The following 7 crystals that contain sulfur are listed with their effective hole mass, band gap and effective electron mass, as calculated in FLEUR with PBEsol. Before these calculations, all structures had been relaxed with rev-vdW-DF2. Mean atomic mass is fixed by the formula and is not a calculated quantity.

```
crystal	hole mass (mₑ)	band gap (eV)	mean atomic mass (u)	electron mass (mₑ)
Ge2Sn2TeS3 (Pm)	0.99	0.34	75.81	0.35
Ge2Sn2TeSeS2 (Pm)	0.39	0.39	81.67	0.48
HfSnSeS3 (P3m1)	0.30	0.41	78.73	0.42
Ge2Sn2TeSe2S (Pm)	0.27	0.41	87.54	0.36
Sc2GeSb2S7 (P-3m1)	0.71	0.64	52.54	0.45
Ge2SeS (P2_1/m)	0.47	0.87	64.07	0.25
B2CS (P3m1)	0.54	1.23	16.42	0.96
```

Effective hole mass: maximum 0.99 mₑ (Ge2Sn2TeS3), minimum 0.27 mₑ (Ge2Sn2TeSe2S). Crystals with a higher mean atomic mass mostly have a smaller effective hole mass. Against the tendency: mean atomic mass 75.81 u for Ge2Sn2TeS3 and 16.42 u for B2CS, effective hole mass 0.99 mₑ and 0.54 mₑ. The effective hole mass of Ge2Sn2TeS3 is thus larger despite its higher mean atomic mass. Of the crystals listed, 4 contain selenium. Their mean effective hole mass is 0.36 mₑ, against 0.75 mₑ for the others.